# Calculated ionisation energy, electron affinity and band gap of films that contain aluminium

Below, 11 films that contain aluminium are compared by their ionisation energy, electron affinity and band gap, each calculated with HSE03 as implemented in VASP. The structures used here come from a prior relaxation with PBEsol.

| crystal | crystal structure | film | ionisation energy (eV) | electron affinity (eV) | band gap (eV) |
|---|---|---|---|---|---|
| Al2GaSb2As(100) | Imm2 | 6.4 Å | 5.29 | 4.81 | 0.470 |
| AlIn2Sb2As(11-20) | P3m1 | 6.6 Å | 5.13 | 4.55 | 0.587 |
| Al2GaP2N(11-20) | P3m1 | 5.5 Å | 5.82 | 4.53 | 1.285 |
| Al3As2P(11-20) | P3m1 | 7.9 Å | 5.85 | 4.19 | 1.662 |
| Al4Sb3As(010) | Cm | 8.6 Å | 5.30 | 4.09 | 1.209 |
| Al2Ga2In2Sb3As3(10-10) | – | 7 Å, Sb at the surface | 4.29 | 3.66 | 0.624 |
| AlAs(10-10) | wurtzite | 10.4 Å | 5.69 | 3.66 | 2.034 |
| Al5As3P2(010) | Cm | 4.0 Å | 6.14 | 3.57 | 2.573 |
| LiAlS2(11-20) | P3m1 | 7.5 Å | 6.73 | 3.22 | 3.514 |
| AlH3(010) | Pnnm | 11.0 Å | 6.82 | 3.11 | 3.719 |
| Y2ScAlO6(11-20) | P-6m2 | 7.0 Å | 5.95 | 1.61 | 4.334 |

Among these crystals, Y2ScAlO6(11-20) has the largest band gap at 4.334 eV, while Al2GaSb2As(100) has the smallest at 0.470 eV. The band gap and the electron affinity tend to run counter to each other, with a larger band gap generally accompanied by a smaller electron affinity.

Not every crystal follows this pattern. Compare Al3As2P(11-20) and Al2Ga2In2Sb3As3(10-10), whose band gap values are 1.662 eV and 0.624 eV, respectively. Although the band gap of Al3As2P(11-20) is larger, its electron affinity (4.19 eV) is larger than that of Al2Ga2In2Sb3As3(10-10) (3.66 eV). The 4 crystals that contain antimony have a mean band gap of 0.723 eV, compared with 2.732 eV for the rest.